Formation energy, effective hole mass and mean nearest-neighbour distance for crystals of space group C2

This table gives the formation energy, effective hole mass and mean nearest-neighbour distance of 11 crystals of space group C2. Every value was computed with r2SCAN using VASP 6.6.1.

| crystal | formation energy (eV/atom) | hole mass (mₑ) | mean nearest-neighbour distance (Å) |
|---|---|---|---|
| Si5SnC6 | -0.1321 | 0.516 | 1.90 |
| Zn2Sn2As3P | -0.2650 | 0.106 | 2.45 |
| Al3InCu2Au2Te8 | -0.3702 | 0.215 | 2.63 |
| TiHg4GeSe8 | -0.4335 | 1.006 | 2.48 |
| AlInHgTe2S2 | -0.6044 | 0.344 | 2.46 |
| Al3InAg4Se8 | -0.6865 | 0.454 | 2.47 |
| NaAl2Ag3B2S8 | -0.7341 | 1.375 | 2.14 |
| ZnIn4CdSe8 | -0.7396 | 0.339 | 2.56 |
| CaMgHN | -0.8268 | 1.178 | 2.18 |
| Zr2TeS3 | -1.2778 | 1.310 | 2.47 |
| Lu2TaNbO8 | -3.5148 | 1.799 | 1.95 |

Si5SnC6 has the highest formation energy in the table, at -0.1321 eV/atom, and Lu2TaNbO8 the lowest, at -3.5148 eV/atom. As a rule, though not always, the entries with a higher formation energy show a smaller effective hole mass. TiHg4GeSe8 and ZnIn4CdSe8 run against this tendency: TiHg4GeSe8 has the higher formation energy of the two (-0.4335 eV/atom against -0.7396 eV/atom), yet its effective hole mass is larger (1.006 mₑ against 0.339 mₑ). Similar formation energy need not mean similar effective hole mass: NaAl2Ag3B2S8 (-0.7341 eV/atom, 1.375 mₑ) and ZnIn4CdSe8 (-0.7396 eV/atom, 0.339 mₑ) show this.